**The volume per atom and density of crystals that contain magnesium**

Below are calculated values for 9 crystals that contain magnesium. The table gives the volume per atom and density, computed with PBE in VASP 6.6.1. The mean atomic mass is not a result of the calculations. It follows from the formula.

```
crystal	volume per atom (Å³)	density (g/cm³)	mean atomic mass (u)
MgBe (CsCl type)	14.7	1.88	16.66
MgSiC2 (R-3m)	10.1	3.15	19.10
Mg2O (I4_1/amd)	13.9	2.58	21.54
SrMg2 (P6_3/mmc)	32.9	2.29	45.41
MgCd2O3 (P-3m1)	12.5	6.59	49.52
Mg3CdSe4 (P4/mmm)	21.9	4.76	62.65
MgCd4S3 (Cmmm)	39.4	3.01	71.27
MgZnTe2 (P-4m2)	32.0	4.47	86.22
Mg3Cd2Te5 (I-4m2)	35.2	4.42	93.57
```

- The volume per atom ranges from 10.1 Å³ for MgSiC2 to 39.4 Å³ for MgCd4S3.
- Crystals with a higher mean atomic mass mostly have a larger volume per atom as well.
- An exception to the trend: MgCd2O3 has a higher mean atomic mass than MgBe (49.52 u against 16.66 u), but a smaller volume per atom (12.5 Å³ against 14.7 Å³).